This table collects the calculated defect formation energy, maximum shift of a host atom and outward shift of the neighbours of 7 lanthanum vacancies. MACE serves for all calculations, which use MACE-MPA-0.

```
crystal  crystal structure                                                                defect  defect formation energy (eV)  max. shift of a host atom (Å)  mean outward shift of neighbours (Å)
La5Sn3            P6_3/mcm                           La vacancy (15-fold site), cell of 31 atoms                          2.07                           0.23                                 0.002
La3AlO               Pm-3m                                          La vacancy, cell of 39 atoms                          1.21                           0.26                                 0.055
LaSb             rock salt                                          La vacancy, cell of 31 atoms                          2.57                           0.06                                 0.057
La2BiSb               R-3m                                          La vacancy, cell of 27 atoms                          4.72                           0.10                                 0.082
La2SeO2              P-3m1                                          La vacancy, cell of 29 atoms                          8.96                           0.43                                 0.417
La2O3                P-3m1                                          La vacancy, cell of 29 atoms                         11.03                           1.07                                 0.420
CsLaS2                R-3m  La vacancy, +2% biaxial strain in the (0001) plane, cell of 27 atoms                          9.25                           0.60                                 0.587
```

A higher defect formation energy mostly goes with a larger outward shift of the neighbours in this set. Compared with the La vacancy in La3AlO, the La vacancy in La5Sn3 has a higher defect formation energy (2.07 eV against 1.21 eV), yet a smaller outward shift of the neighbours (0.002 Å against 0.055 Å), contrary to the trend. Defect energies refer to neutral defects, with atoms exchanged with the pure elements.